Entries: 10 crystals that contain silicon. Columns: densities of states near the Fermi level, as calculated with optB88-vdW in VASP. Geometries come from an earlier relaxation with PBE. The mean atomic mass follows directly from the formula and is not a calculated value.

```
crystal,structure,mean atomic mass (u),DOS within 0.2 eV of the Fermi level (states/eV per atom)
Ti2ZnSi,Pmmm,47.3,0.797
MgCu2SiSe4,P-3m1,61.9,0.472
TiPdSi2,Pmn2_1,52.6,0.438
CoNiSiGe,P2_1/m,54.6,0.396
CoNiRuSi6,P3m1,43.0,0.386
TaSiC2,P6_3mc,58.3,0.352
ZnIr2Si2,P-3m1,101.2,0.314
Ni2SiGe,Pmn2_1,54.5,0.308
Si3Ge3Sn2,Cm,67.4,0.039
Si9C,Cm,26.5,0.029
```

Knowing the density of states near the Fermi level of a crystal here says little about its mean atomic mass. The density of states near the Fermi level is highest for Ti2ZnSi and lowest for Si9C, at 0.797 states/eV per atom and 0.029 states/eV per atom. With almost equal density of states near the Fermi level, 0.314 states/eV per atom for ZnIr2Si2 and 0.308 states/eV per atom for Ni2SiGe, the two still differ clearly in mean atomic mass, at 101.2 u and 54.5 u.